Computed volume per atom and formation energy of crystals of space group I-4m2 that contain carbon

This table holds calculated values, not measured ones: the volume per atom and formation energy of 9 crystals of space group I-4m2 that contain carbon, obtained with PET-OMat-S in UPET. The column for mean atomic mass needs no calculation. It follows from the formula of each crystal.

```
crystal     mean atomic mass (u)  volume per atom (Å³)  formation energy (eV/atom)
Si3Ge2C                    40.25                17.400                      0.2721
CrMoC                      53.32                11.399                      0.0083
Si5Ge2C3                   32.17                14.134                      0.1894
Si6GeC7                    23.23                10.706                     −0.1711
Si6PbC7                    32.84                11.438                      0.0653
Si3GePb4C8                 67.61                14.375                      0.8174
Si3GeC2                    30.15                13.448                      0.1573
SnC                        65.36                17.017                      1.2243
Si6SnC7                    26.52                11.212                     −0.0641
```

As a tendency, the formation energy and the volume per atom rise together in this table. Si3GePb4C8 and Si3Ge2C go against this: with 0.8174 eV/atom against 0.2721 eV/atom, Si3GePb4C8 has the higher formation energy, while its volume per atom (14.375 Å³) is smaller than that of Si3Ge2C (17.400 Å³). Of all the crystals here, Si3Ge2C has the largest volume per atom (17.400 Å³), while Si6GeC7 has the smallest (10.706 Å³). The series Si6GeC7 10.706 Å³, Si6SnC7 11.212 Å³, Si6PbC7 11.438 Å³ differs in a single element, taken from successive rows of one group, and the volume per atom grows from each member to the next.